The densities given below for 13 crystals that contain germanium come from calculations with RPBE in SIESTA 5.4.2. Do not count the mean atomic mass among the results. You can work it out from the formula.

```
crystal             mean atomic mass (u)  density (g/cm³)
Si3GeO8 (P3)                        23.7            2.386
Ti3GeO8 (P3)                        28.7            2.120
MgGeN2 (P3m1)                       31.2            4.016
Ni4Si3Ge (Pm)                       49.0            6.324
Ti2SiGe (C2/m)                      49.1            5.111
SiGe (C2/c)                         50.4            3.657
CoNiSiGe (Pm)                       54.6            6.911
TiGe (zinc blende)                  60.2            3.817
Si5Ge6Pb (P3m1)                     65.3            4.390
Ru4Si3Ge (Pm)                       70.1            8.122
SiGe2Sn (Cm)                        73.0            4.506
W2SiGe3 (Amm2)                     102.3           11.006
ZrWGe (Ima2)                       115.9           10.680
```

There is a trend here. As the mean atomic mass goes up, the density tends to go up too. Expect some exceptions. Not every pair follows the trend. For TiGe the mean atomic mass is 60.2 u and the density is 3.817 g/cm³. For Ni4Si3Ge they are 49.0 u and 6.324 g/cm³. So TiGe has the higher mean atomic mass, but its density is lower.

The atoms of TiGe are heavier than those of Ni4Si3Ge. Still, TiGe has the lower density. This is fully explained by volume. The volume per atom is 26.2 Å³ for TiGe and 12.9 Å³ for Ni4Si3Ge. For W2SiGe3 the density is 11.006 g/cm³. No crystal in the table goes above that. For Ti3GeO8 it is 2.120 g/cm³, and none goes below.